Computed density and lattice parameter a for crystals with the fcc structure

I calculated the density and lattice parameter a of 6 crystals with the fcc structure with RPBE in GPAW and list the results in the table below.

| crystal | density (g/cm³) | a (Å) |
|---|---|---|
| Ir | 21.82 | 3.8824 |
| Au | 17.49 | 4.2133 |
| Pd | 11.21 | 3.9797 |
| Cu | 8.42 | 3.6866 |
| Sb | 7.19 | 4.8274 |
| Zn | 6.89 | 3.9788 |

At the upper end of the lattice parameter a values lies Sb with 4.8274 Å. At the lower end lies Cu with 3.6866 Å. No consistent trend links the lattice parameter a to the density among these crystals. The densities from RPBE should be read as slightly low, since this method usually gives slightly larger volumes than measured.